### Computed elastic constant C13, elastic constant C11, elastic constant C44 and elastic constant C33 for crystals of two elements

For 16 crystals of two elements, I calculated the elastic constant C13, elastic constant C11, elastic constant C44 and elastic constant C33 with RPBE as implemented in SIESTA. The results are collected in the following table.

| crystal | structure | C13 (GPa) | C11 (GPa) | C44 (GPa) | C33 (GPa) |
|---|---|---|---|---|---|
| SiO2 | P4_12_12 | 2.09 | 71.35 | 66.5 | 52.43 |
| AlSb | wurtzite | 20.98 | 90.66 | 24.8 | 104.04 |
| MgTe | wurtzite | 21.11 | 49.87 | 10.8 | 53.05 |
| CdTe | wurtzite | 22.62 | 52.03 | 11.2 | 55.66 |
| MgPb3 | P-6m2 | 26.63 | 42.86 | 5.0 | 45.58 |
| GaP | wurtzite | 27.07 | 142.64 | 39.1 | 159.67 |
| HgTe | wurtzite | 27.27 | 63.52 | 11.4 | 66.56 |
| MgCd3 | P-6m2 | 33.67 | 47.69 | 10.8 | 65.08 |
| GaN | wurtzite | 67.22 | 291.38 | 79.9 | 314.91 |
| MgSi3 | P-6m2 | 69.84 | 47.75 | 20.5 | 104.43 |
| Al2Re | CdI2 type | 80.59 | 314.78 | 34.7 | 412.36 |
| In2O3 | R-3c | 84.82 | 230.80 | 51.6 | 178.31 |
| TiC | P6_3/mmc | 84.94 | 244.00 | 141.5 | 487.60 |
| Al2O3 | R-3c | 102.25 | 431.21 | 135.6 | 452.78 |
| ZrO2 | P4_2/mnm | 131.15 | 231.97 | 91.9 | 412.15 |
| RhW | P4/mmm | 189.19 | 578.34 | 183.4 | 478.89 |

The elastic constant C11 ranges from 42.86 GPa for MgPb3 to 578.34 GPa for RhW. In general, the elastic constant C44 is higher where the elastic constant C11 is higher, though not in every case. For Al2Re and SiO2, the trend is reversed: Al2Re has the higher elastic constant C11 of the two (314.78 GPa and 71.35 GPa), but the elastic constant C44 of Al2Re (34.7 GPa) is lower than that of SiO2 (66.5 GPa). Averaged over the 4 crystals that contain magnesium, the elastic constant C11 is 47.04 GPa. For the remaining crystals, the mean is 228.56 GPa.